**Table of effective hole mass, effective electron mass and band gap for crystals of four elements**

Below are calculated values of effective hole mass, effective electron mass and band gap for 9 crystals of four elements. The calculations used LDA in PySCF. The geometries used here come from an earlier relaxation with PBE.

```
crystal     structure  hole mass (mₑ)  electron mass (mₑ)  band gap (eV)
AlInCdTe4         I-4           0.252               0.123           1.13
Cd5PbTe5Se       P3m1           0.279               0.240           0.34
AlGaPN         Pmc2_1           0.390               0.203           0.64
YScGaN3          P3m1           0.592               0.363           0.75
BaCaRe2H18      P-3m1           0.595               1.587           3.37
ScAlInN3         P3m1           0.680               0.502           1.54
ScAlGaN3         P3m1           0.680               0.459           1.26
NbInPb2O6        Amm2           0.749               0.774           2.55
K4Ag2BiSb        Amm2           1.273               0.205           0.90
```

A larger effective electron mass usually goes with a larger band gap here. This is a tendency, not a strict rule. Compare Cd5PbTe5Se with AlInCdTe4. The effective electron mass of Cd5PbTe5Se is larger, at 0.240 mₑ versus 0.123 mₑ. Its band gap, at 0.34 eV versus 1.13 eV, is smaller all the same. The largest band gap here is 3.37 eV, for BaCaRe2H18. The smallest is 0.34 eV, for Cd5PbTe5Se.